Distance to the site's neighbours, change in volume per atom and substitution energy across antimony-doped crystals that contain phosphorus

The table lists distance to the site's neighbours, change in volume per atom and substitution energy for 9 antimony-doped crystals that contain phosphorus. All values were calculated with PET-OMat-S in UPET.

```
crystal     crystal structure                      defect  mean distance to neighbours (Å)  change in volume (%)  substitution energy (eV)
LiFeP                  P4/nmm  Sb-doped, cell of 24 atoms                             2.49                  3.91                     1.763
ZrRuP                   P-62m  Sb-doped, cell of 27 atoms                             2.80                  2.90                     2.291
CdSiP2                  I-42d  Sb-doped, cell of 32 atoms                             2.52                  2.58                     1.758
AlGa3P4                 P-4m2  Sb-doped, cell of 32 atoms                             2.58                  2.30                     1.061
AlP                  wurtzite  Sb-doped, cell of 36 atoms                             2.60                  2.05                     1.414
MoP2                   Cmc2_1  Sb-doped, cell of 36 atoms                             2.43                  1.90                     1.520
Hf3Ru3As2P                P-6  Sb-doped, cell of 27 atoms                             2.73                  1.84                     0.983
GaP               zinc blende  Sb-doped, cell of 54 atoms                             2.57                  1.42                     1.112
BeCdSn2P4                 I-4  Sb-doped, cell of 32 atoms                             2.54                  0.22                     0.985
```

Sb-doped ZrRuP has the highest substitution energy, at 2.291 eV. Sb-doped Hf3Ru3As2P has the lowest, at 0.983 eV. Compare substitution energy and change in volume per atom. In most cases, the crystal with the higher substitution energy also has the larger change in volume per atom. Sb-doped MoP2 and Sb-doped AlGa3P4 are one exception. The substitution energy of Sb-doped MoP2 is higher (1.520 eV against 1.061 eV). But its change in volume per atom is smaller (1.90 % against 2.30 %). Compare Sb-doped Hf3Ru3As2P and Sb-doped BeCdSn2P4. The substitution energy is almost equal (0.983 eV, 0.985 eV). The change in volume per atom is not (1.84 %, 0.22 %). Defect energies are given for neutral defects, with atoms taken from or added to the pure elements.